Calculated c-axis phonon-limited resistivity at 300 K, product of resistivity and mean free path, lattice parameter c and electron mean free path at 300 K of crystals of the WC type

The table lists the c-axis phonon-limited resistivity at 300 K, product of resistivity and mean free path, lattice parameter c and electron mean free path at 300 K of 13 crystals of the WC type, which I calculated with r2SCAN in the unnamed plane-wave code.

```
crystal	c-axis phonon-limited resistivity at 300 K (μΩ cm)	resistivity × mean free path (×10⁻¹⁶ Ω m²)	c (Å)	electron mean free path at 300 K (nm)
PtIr	21.77	4.660	4.519	2
PtRu	21.30	5.314	4.384	3
CuIr	37.60	6.486	4.288	3
CuRu	20.81	4.738	4.326	3
NbS	13.05	8.089	3.314	5
VS	11.32	9.354	3.071	6
MoGe	9.28	19.313	3.553	14
ZnPt	4.53	7.714	4.075	15
WGe	7.42	22.321	3.551	18
CuPt	7.52	8.155	4.284	20
CdPd	4.56	10.255	4.381	21
AlCu	6.47	13.943	4.029	22
AlNi	2.67	10.158	3.797	23
```

In general, where the product of resistivity and mean free path is larger, the electron mean free path at 300 K tends to be longer too. This does not hold for WGe and AlNi. With 22.321 ×10⁻¹⁶ Ω m² against 10.158 ×10⁻¹⁶ Ω m², WGe has the larger product of resistivity and mean free path, yet its electron mean free path at 300 K is shorter: 18 nm against 23 nm.

I find a further exception in CuPt and MoGe. For CuPt I get a product of resistivity and mean free path of 8.155 ×10⁻¹⁶ Ω m² and an electron mean free path at 300 K of 20 nm, whereas MoGe, with the larger product of resistivity and mean free path of 19.313 ×10⁻¹⁶ Ω m², has an electron mean free path at 300 K of 14 nm, which is shorter. Split by whether they contain platinum, the crystals give mean products of resistivity and mean free path of 6.461 ×10⁻¹⁶ Ω m² (the 4 that do) and 11.629 ×10⁻¹⁶ Ω m² (the rest). With a product of resistivity and mean free path of 8.089 ×10⁻¹⁶ Ω m² for NbS and 8.155 ×10⁻¹⁶ Ω m² for CuPt, the two are close, yet the electron mean free path at 300 K differs clearly: 5 nm against 20 nm.